Crystals of three elements: mean nearest-neighbour distances

The table below lists the mean nearest-neighbour distances of 8 crystals of three elements, calculated with PET-OMat-S in UPET. The mean atomic mass is not a calculated result. It follows directly from the formula.

| crystal | structure | mean nearest-neighbour distance (Å) | mean atomic mass (u) |
|---|---|---|---|
| La2TeO6 | R-3 | 2.04 | 56 |
| NbAlCo2 | Heusler | 2.58 | 59 |
| GaB5As6 | Cm | 2.11 | 48 |
| Al5Cu3Pt2 | P4/mmm | 2.62 | 72 |
| Al5In3Sb8 | Cm | 2.73 | 91 |
| NiRuMo6 | Pm-3 | 2.52 | 92 |
| YAuSe2 | P3m1 | 2.70 | 111 |
| AlInP2 | I-42d | 2.43 | 51 |

Crystals with a higher mean atomic mass mostly have a larger mean nearest-neighbour distance as well. One pair that goes against it is NiRuMo6 (mean atomic mass 92 u, mean nearest-neighbour distance 2.52 Å) and Al5Cu3Pt2 (mean atomic mass 72 u, mean nearest-neighbour distance 2.62 Å). NiRuMo6 has the higher mean atomic mass, yet its mean nearest-neighbour distance is smaller. Start with the extremes: the mean nearest-neighbour distance is largest for Al5In3Sb8, at 2.73 Å, and smallest for La2TeO6, at 2.04 Å.